# Crystals that contain platinum: calculated formation energy and mean nearest-neighbour distance

The table below collects the calculated formation energy and mean nearest-neighbour distance of 14 crystals that contain platinum, obtained with PBEsol in VASP.

| crystal | structure | formation energy (eV/atom) | mean nearest-neighbour distance (Å) |
|---|---|---|---|
| TiCoCuPt | P4mm | -0.2761 | 2.499 |
| PtGe2 | fluorite | -0.3509 | 2.597 |
| CoPtRhRu | P4mm | 0.0153 | 2.578 |
| Fe4Co5Pt | Cmmm | 0.0738 | 2.394 |
| Ti2ZnPt | P4/mmm | -0.5356 | 2.703 |
| Co2NiPtSi8 | I4/mmm | -0.5472 | 2.329 |
| Co3Ni7PdPt | Pmmm | 0.0383 | 2.457 |
| CoNiPdPt | Pm | -0.0226 | 2.587 |
| PtSe | P4_2/m | -0.2794 | 2.430 |
| Al9Pt2 | P2_1/c | -0.4836 | 2.553 |
| Fe3Pd4Pt | P4/mmm | -0.0714 | 2.664 |
| FeCoNi2Pt4 | Pmmm | -0.1397 | 2.620 |
| MnNi6Pt5 | P4/mmm | -0.0643 | 2.573 |
| Co2PtRh | P2/m | 0.1931 | 2.450 |

No clear connection between the formation energy and the mean nearest-neighbour distance appears in these data. On average, the formation energy is -0.0831 eV/atom for the 8 crystals that contain cobalt, against -0.2975 eV/atom for the rest.